This table covers 8 crystals that contain sodium. For each, the maximum zone-centre phonon frequency without LO shift and minimum optical phonon frequency were computed with PET-OMAD-S. UPET 0.3.1 was used.

| crystal | max. phonon at Γ, no LO shift (cm⁻¹) | min. optical phonon at Γ (cm⁻¹) |
|---|---|---|
| NaO (P4_2/mmc) | 409.30 | -757 |
| Na3Cu3AsN (Pmmm) | 891.95 | -306 |
| NaHO (P2_1/m) | 3666.63 | -289 |
| CsKNaYCl6 (F-43m) | 288.35 | -52 |
| Na2PbPBr (Cmmm) | 228.11 | -35 |
| Na4Au2CS (Amm2) | 583.03 | 30 |
| NaS (P-62m) | 463.05 | 57 |
| Na2PtO2 (Immm) | 539.66 | 82 |

- The minimum optical phonon frequency ranges from -757 cm⁻¹ for NaO to 82 cm⁻¹ for Na2PtO2.
- The minimum optical phonon frequency and the maximum zone-centre phonon frequency without LO shift are not related in any clear way here.
- Averaged over the 3 crystals that contain oxygen, the minimum optical phonon frequency is -321 cm⁻¹. Averaged over the others, it is -61 cm⁻¹.

By convention, an imaginary phonon frequency is written here as a negative number. Any structure with such a frequency is taken to be unstable in this form. It cannot be concluded from calculations of this kind that every crystal listed can be made. Some of them exist only on paper.